We calculated the volume per atom and density of 7 crystals of space group P2_1/m using LDA as implemented in VASP 6.6.1, and the results are collected in the following table. The mean atomic mass given in the table follows from the composition alone and does not depend on the calculations.

```
crystal  mean atomic mass (u)  volume per atom (Å³)  density (g/cm³)
AlAu                    112.0                  16.5            11.26
HfTe3                   140.3                  27.1             8.60
MoTe2                   117.0                  24.0             8.10
TiNi                     53.3                  12.9             6.88
Ga                       69.7                  17.4             6.65
ZrSe3                    82.0                  22.1             6.15
CaSb2                    94.5                  26.3             5.97
```

The largest volume per atom in the table is found for HfTe3, at 27.1 Å³, and the smallest for TiNi, at 12.9 Å³. Across the table, the mean atomic mass generally follows the volume per atom: where the volume per atom is larger, the mean atomic mass is usually higher too. Not all pairs follow the trend. For ZrSe3, the volume per atom is larger than for AlAu (22.1 Å³ against 16.5 Å³), while the mean atomic mass of ZrSe3 (82.0 u) is lower than that of AlAu (112.0 u).